### Formation energy and lattice parameter c in crystals of space group R-3 that contain selenium, calculated values

Each row gives one of 6 crystals of space group R-3 that contain selenium, with the formation energy and lattice parameter c calculated with r2SCAN+rVV10 in VASP.

| crystal | formation energy (eV/atom) | c (Å) |
|---|---|---|
| CoPSe3 | -0.1867 | 18.3171 |
| CrSiSe3 | -0.6625 | 19.5871 |
| FePSe3 | -0.1532 | 18.7371 |
| AlPSe3 | -0.3814 | 19.0942 |
| MgAsSe3 | -0.6107 | 20.3607 |
| MgPSe3 | -0.7298 | 20.2174 |

At -0.1532 eV/atom, the formation energy of FePSe3 is the highest in the table. That of MgPSe3, at -0.7298 eV/atom, is the lowest. A larger lattice parameter c mostly goes with a lower formation energy. FePSe3 has a larger lattice parameter c than CoPSe3 (18.7371 Å against 18.3171 Å). Its formation energy, at -0.1532 eV/atom, is nevertheless higher than the -0.1867 eV/atom of CoPSe3.